**Calculated density of states near the Fermi level and volume per atom of crystals that contain titanium**

This table collects calculated density of states near the Fermi level and volume per atom for 9 crystals that contain titanium. The calculations were carried out in VASP with PBE+rVV10L. The column for mean atomic mass follows from the formula alone and did not need any calculation.

| crystal | structure | DOS within 0.2 eV of the Fermi level (states/eV per atom) | volume per atom (Å³) | mean atomic mass (u) |
|---|---|---|---|---|
| TiSn2Te6 | P-3m1 | 0.577 | 30.03 | 116.77 |
| HfTi | Cmmm | 1.898 | 19.64 | 113.18 |
| TiWGe | I4mm | 0.464 | 15.58 | 101.45 |
| TiAg | P4/nmm | 0.472 | 17.18 | 77.87 |
| Sr2TiRuO6 | I4/m | 0.574 | 12.14 | 42.02 |
| Ti3InN4 | Pm-3m | 0.492 | 10.46 | 39.31 |
| TiSi | Pnma | 0.309 | 14.80 | 37.98 |
| TiSi | Cmmm | 0.591 | 14.51 | 37.98 |
| TiH | P4_2/mmc | 0.567 | 9.92 | 24.44 |

There is a general tendency for the mean atomic mass to be higher where the volume per atom is larger. TiSi (Pnma) goes against this. Its volume per atom is larger than that of Sr2TiRuO6 (14.80 Å³ against 12.14 Å³), yet its mean atomic mass is lower (37.98 u against 42.02 u). TiSn2Te6 comes out with the largest volume per atom in the table, 30.03 Å³, whilst TiH has the smallest volume per atom, 9.92 Å³.